Electronic permittivity and band gap of crystals that contain magnesium

Values of electronic permittivity and band gap for 11 crystals that contain magnesium follow. They were calculated with LDA in VASP 6.6.1. The mean atomic mass is not calculated but follows from the formula.

```
crystal    structure  electronic relative permittivity  mean atomic mass (u)  band gap (eV)
MgZrAlIr       F-43m                             19.33                    84           1.00
MgZnSi2O6         R3                              3.44                    24           4.84
MgSnO3          P4mm                              4.16                    38           1.38
Mg2ZnO3        P-3m1                              3.62                    27           3.34
MgF2            Pa-3                              2.11                    21           7.11
MgSiO3           R-3                              3.12                    20           6.45
Mg4CdO5         Immm                              3.67                    29           2.45
MgS        rock salt                              5.51                    28           2.67
MgO            Pm-3n                              2.60                    20           2.85
MgTe        P4_2/mnm                              5.38                    76           2.36
MgBe2As2       P-3m1                             10.66                    38           0.27
```

MgZrAlIr has the highest electronic permittivity (19.33), MgF2 the lowest electronic permittivity (2.11). On the whole, the electronic permittivity is higher where the mean atomic mass is higher. The trend does not hold for MgSnO3 and MgS. MgSnO3 has the higher mean atomic mass, 38 u against 28 u, but its electronic permittivity is lower, 4.16 against 5.51.